We report the maximum atomic spin moment, gap between filled and empty levels and outward shift of the neighbours of 7 point defects in crystals that contain potassium. All values were obtained from r2SCAN calculations performed with GPAW.

```
crystal  crystal structure                              defect  max. spin moment of an atom (μB)  gap between filled and empty levels (eV)  mean outward shift of neighbours (Å)
K4ZnP2                R-3m        Zn vacancy, cell of 27 atoms                              0.00                                      0.28                                -0.999
KH               rock salt         H vacancy, cell of 31 atoms                              0.01                                      0.93                                 0.089
KMgF3     cubic perovskite         K vacancy, cell of 39 atoms                              0.03                                      0.00                                 0.087
K2SiF6               Fm-3m         K vacancy, cell of 35 atoms                              0.04                                      0.00                                 0.080
K2Te          antifluorite         K vacancy, cell of 23 atoms                              0.09                                      0.00                                 0.109
KLi2PS4              I-42m   S-on-P antisite, cell of 32 atoms                              0.11                                      0.23                                 0.093
KInTe2              I4/mcm  K-on-In antisite, cell of 32 atoms                              0.14                                      0.00                                 0.449
```

Among the crystals considered, the K-on-In antisite in KInTe2 has the largest outward shift of the neighbours (0.449 Å), while the Zn vacancy in K4ZnP2 has the smallest (-0.999 Å). A larger maximum atomic spin moment is, for the most part, accompanied by a larger outward shift of the neighbours. This tendency is not without exceptions. Although the K vacancy in K2SiF6 has the larger maximum atomic spin moment (0.04 μB against 0.01 μB for the H vacancy in KH), its outward shift of the neighbours of 0.080 Å is smaller than that of the H vacancy in KH, 0.089 Å.